This table holds surface energy and mean nearest-neighbour distance for 8 films that contain phosphorus. The calculations used SevenNet-l3i5 as implemented in SevenNet 0.13.0.

```json
[
  {"crystal": "GaP(11-20)", "crystal structure": "wurtzite", "film": "7.7 Å", "surface energy (J/m²)": 0.63, "mean nearest-neighbour distance (Å)": 2.340},
  {"crystal": "AlGaInP3(11-20)", "crystal structure": "P3m1", "film": "7.9 Å", "surface energy (J/m²)": 0.66, "mean nearest-neighbour distance (Å)": 2.382},
  {"crystal": "Al2AsP(11-20)", "crystal structure": "R3m", "film": "4.0 Å", "surface energy (J/m²)": 0.65, "mean nearest-neighbour distance (Å)": 2.351},
  {"crystal": "ZnPbPN(11-20)", "crystal structure": "P3m1", "film": "7.5 Å", "surface energy (J/m²)": 0.38, "mean nearest-neighbour distance (Å)": 2.135},
  {"crystal": "Al2GaAsP2(100)", "crystal structure": "Imm2", "film": "11.7 Å", "surface energy (J/m²)": 0.77, "mean nearest-neighbour distance (Å)": 2.375},
  {"crystal": "GaInSbP(11-20)", "crystal structure": "R3m", "film": "4.2 Å", "surface energy (J/m²)": 0.26, "mean nearest-neighbour distance (Å)": 2.470},
  {"crystal": "TaNbAsP(100)", "crystal structure": "Imm2", "film": "10.2 Å", "surface energy (J/m²)": 2.17, "mean nearest-neighbour distance (Å)": 2.507},
  {"crystal": "AlGa2In3P6(100)", "crystal structure": "C2", "film": "12.0 Å", "surface energy (J/m²)": 0.62, "mean nearest-neighbour distance (Å)": 2.421}
]
```

There is no clear trend between surface energy and mean nearest-neighbour distance among these crystals.